Calculations with PET-OMAD-S in UPET supplied the elastic constant C44, elastic constant C33 and shear modulus of the 17 crystals of space group I4/mmm shown in the table.

```
crystal,C44 (GPa),C33 (GPa),shear modulus (GPa)
Al2In,6.8,66,11
LuNi2B2C,56.6,323,75
Cs3Rb2I3Br2,2.3,25,5
V2Ga,81.0,248,64
Mg2HgO3,50.2,173,49
Nb2S5,7.5,51,18
SrCu2Se2,16.4,112,24
Hf3BC2,107.4,486,135
HfCo2Si2,111.3,323,104
Ca4Bi2O,24.4,85,30
YAu2,43.4,214,44
Cd4CCl4,29.3,88,14
Al6Cu2Ru,45.7,153,41
Ti2WN3,76.2,625,124
Bi2SeO2,11.2,140,31
CsO2,1.4,71,6
Cs2Mg5Sn3,14.0,26,13
```

Hf3BC2 shows the highest shear modulus in the table (135 GPa), while Cs3Rb2I3Br2 shows the lowest shear modulus (5 GPa). The elastic constant C33 and the shear modulus tend to rise together in this table.

CsO2 has a higher elastic constant C33 than Nb2S5 (71 GPa against 51 GPa), yet its shear modulus is lower, at 6 GPa against 18 GPa. The mean shear modulus is 8 GPa for the 3 crystals that contain caesium and 55 GPa for all other crystals in the table.